# Defect formation energy and maximum shift of a host atom of hydrogen interstitials

This page collects defect formation energy and maximum shift of a host atom for 14 hydrogen interstitials. All values come from MACE-MPA-0 calculations in MACE.

| crystal | crystal structure | defect | defect formation energy (eV) | max. shift of a host atom (Å) |
|---|---|---|---|---|
| ZnSe | I-4m2 | H interstitial, +1.2% biaxial strain in the (001) plane, cell of 33 atoms | 1.43 | 0.68 |
| SiGe | Cm | H interstitial, cell of 33 atoms | 1.01 | 0.52 |
| Si5Ge7 | Cm | H interstitial, cell of 25 atoms | 0.95 | 0.50 |
| Si11Ge | C2 | H interstitial, cell of 37 atoms | 1.09 | 0.49 |
| VGe3 | Pm-3n | H interstitial, cell of 33 atoms | 0.85 | 0.35 |
| Li2TaNbO6 | R3 | H interstitial, cell of 41 atoms | 0.19 | 0.34 |
| Sr2Zr7O16 | R-3 | H interstitial, cell of 26 atoms | 0.62 | 0.21 |
| K2TaNbO6 | P4/mmm | H interstitial, cell of 31 atoms | 2.60 | 0.20 |
| TiSi3O8 | C2/m | H interstitial, cell of 37 atoms | 0.00 | 0.17 |
| Nb5Te4 | I4/m | H interstitial, cell of 28 atoms | -0.47 | 0.16 |
| Al3GaInP5 | R3m | H interstitial, cell of 31 atoms | 1.00 | 0.16 |
| AlN | zinc blende | H interstitial, cell of 55 atoms | 1.70 | 0.14 |
| Al3GaO6 | R3 | H interstitial, cell of 41 atoms | 1.31 | 0.14 |
| TaV2 | cubic Laves | H interstitial, cell of 25 atoms | -0.48 | 0.08 |

The table places the H interstitial in ZnSe at one end of the maximum shift of a host atom range, with 0.68 Å, and the H interstitial in TaV2 at the other, with 0.08 Å. Across the table, defect formation energy and maximum shift of a host atom vary without a clear pattern between them. Compare the H interstitial in SiGe and the H interstitial in Al3GaInP5: almost equal in defect formation energy (1.01 eV, 1.00 eV), they part clearly in maximum shift of a host atom (0.52 Å, 0.16 Å). We treat the defects as neutral and compute their energies for atom exchange with the pure elements.